### Table of minimum direct gap, electron affinity and ionisation energy for films with (100) faces

Here 11 films with (100) faces are listed with minimum direct gap, electron affinity and ionisation energy. These values were calculated in SIESTA 5.4.2 with PBE.

```
crystal,crystal structure,film,minimum direct gap (eV),electron affinity (eV),ionisation energy (eV)
HfO2(100),–,"10 Å, O at the surface",4.081,2.7,6.80
ZrO2(100),P4_2/mnm,12.3 Å,3.553,3.7,7.23
Al3InO6(100),–,"12 Å, In at the surface",3.131,3.5,6.63
HfTiO4(100),P-42_1m,9.5 Å,2.910,4.4,7.30
NbVO5(100),Pmn2_1,3.7 Å,2.415,4.4,6.81
K2S3(100),Cmc2_1,3.7 Å,1.875,2.5,4.36
LiBeAs(100),P4/nmm,7.5 Å,1.726,2.8,4.11
Cd4HgTe5(100),Imm2,9.4 Å,1.363,3.8,5.18
Si3Ge(100),P2/m,"12.8 Å, H-capped",1.030,3.8,4.65
GaIn4As5(100),Imm2,6.5 Å,0.759,4.3,4.89
SiGe(100),Pnma,"19.6 Å, H-capped",0.437,3.8,4.23
```

In most pairs of crystals, the one with the larger minimum direct gap also has the higher ionisation energy. Compare HfO2(100) with HfTiO4(100). The minimum direct gap of HfO2(100) is larger: 4.081 eV against 2.910 eV. The ionisation energy of HfO2(100) is lower: 6.80 eV against 7.30 eV. The minimum direct gap ranges from 0.437 eV for SiGe(100) to 4.081 eV for HfO2(100).